**Calculated density and net spin moment per atom for crystals that contain caesium**

The 16 crystals that contain caesium in the table come with their density and net spin moment per atom. These are PBEsol results from the unnamed code. The mean atomic mass follows directly from each formula.

| crystal | structure | density (g/cm³) | mean atomic mass (u) | net moment per atom (μB) |
|---|---|---|---|---|
| CsErSe4 | P4/nbm | 6.050 | 102.7 | 0.452 |
| Cs2OsBr6 | Fm-3m | 5.280 | 103.9 | 0.222 |
| CsErS4 | P4/nbm | 4.882 | 71.4 | 0.462 |
| Cs2CoSe2 | Ibam | 4.801 | 96.5 | 0.600 |
| Cs2LiCoF6 | R-3m | 4.765 | 44.6 | 0.400 |
| CsCrS2 | R-3m | 4.706 | 62.3 | 0.750 |
| Cs2NaCoF6 | R-3m | 4.562 | 46.2 | 0.400 |
| Cs3Mn2CrF12 | Amm2 | 4.255 | 43.8 | 0.611 |
| CsCrF4 | P-62m | 4.254 | 43.5 | 0.500 |
| Cs3CeF6 | Fm-3m | 4.208 | 65.3 | 0.098 |
| Cs3V2CrF12 | Amm2 | 4.188 | 43.4 | 0.389 |
| CsVF4 | P-62m | 4.162 | 43.3 | 0.333 |
| Cs3Ti2CrF12 | Amm2 | 4.042 | 43.0 | 0.278 |
| CsCrCl3 | C2/m | 3.571 | 58.3 | 0.800 |
| Cs4Fe2S5 | Cm | 3.250 | 73.1 | 0.706 |
| Cs4Cr2S5 | Cm | 3.109 | 72.4 | 0.545 |

The largest net spin moment per atom in the table belongs to CsCrCl3, at 0.800 μB. The smallest belongs to Cs3CeF6, at 0.098 μB. The mean atomic mass does not follow the net spin moment per atom in any obvious way. The net spin moment per atom of Cs2CoSe2 (0.600 μB) is close to that of Cs3Mn2CrF12 (0.611 μB). The mean atomic mass, however, is 96.5 u for Cs2CoSe2 and 43.8 u for Cs3Mn2CrF12. 4 crystals in the table contain sulfur. Their mean net spin moment per atom is 0.616 μB, compared with 0.424 μB for the remaining ones.